The table below lists the densities of states near the Fermi level of 14 crystals of space group Pmm2, which we calculate with r2SCAN in VASP. A relaxation with PBEsol provides the crystal structures used here. The formula fixes the mean atomic mass, so this column does not depend on the calculations.

| crystal | DOS within 0.2 eV of the Fermi level (states/eV per atom) | mean atomic mass (u) |
|---|---|---|
| TiPbTeO2 | 0.089 | 82.9 |
| GaSb3As3P | 0.195 | 86.3 |
| NiAg3 | 0.525 | 95.6 |
| CoNiPtRu | 1.040 | 103.4 |
| CdCuSeS | 0.690 | 71.7 |
| Cr2RuMoN4 | 0.589 | 44.6 |
| V2W2CN3 | 0.276 | 65.4 |
| NiIrSi2 | 0.269 | 76.8 |
| Fe4Te3S | 0.647 | 79.8 |
| TaNbN2 | 0.041 | 75.5 |
| MgNbPBr | 0.511 | 57.0 |
| Al5NiRh2 | 0.374 | 49.9 |
| ZrHf2Al | 0.798 | 118.8 |
| Co2NiRh | 0.636 | 69.9 |

Comparing the density of states near the Fermi level with the mean atomic mass, we see no consistent pattern in this table. The density of states near the Fermi level is highest for CoNiPtRu, at 1.040 states/eV per atom, and lowest for TaNbN2, at 0.041 states/eV per atom.